**Results for films that contain beryllium: surface energy and band gap**

LDA calculations in VASP 6.6.1 give the surface energy and band gap shown below for 8 films that contain beryllium.

\begin{tabular}{lrrrr}
\hline
crystal & crystal structure & film & surface energy (J/m²) & band gap (eV) \\
\hline
CaBe2Ge2(100) & P4/nmm & 5.9 Å & 1.20 & 0.000 \\
Be3Cu(001) & C2/m & 6.4 Å & 2.43 & 0.000 \\
BeSnAs2(11-20) & R3m & 3.9 Å & 0.68 & 0.703 \\
BeGeAs2(11-20) & R3m & 3.8 Å & 0.77 & 0.841 \\
CaBe2As2(11-20) & P-3m1 & 9.5 Å & 0.88 & 0.911 \\
LiBeAs(001) & P4/nmm & 12.1 Å & 0.42 & 1.083 \\
BeSe(110) & zinc blende & 9.0 Å & 0.74 & 2.013 \\
Be2Cd2HgTe5(11-20) & R3m & 4.3 Å & 0.26 & 2.099 \\
\hline
\end{tabular}

The highest surface energy belongs to Be3Cu(001) (2.43 J/m²), the lowest to Be2Cd2HgTe5(11-20) (0.26 J/m²). A higher surface energy mostly goes with a smaller band gap. An exception: CaBe2As2(11-20) has the higher surface energy (0.88 J/m² against 0.68 J/m² for BeSnAs2(11-20)) but a larger band gap (0.911 eV against 0.703 eV).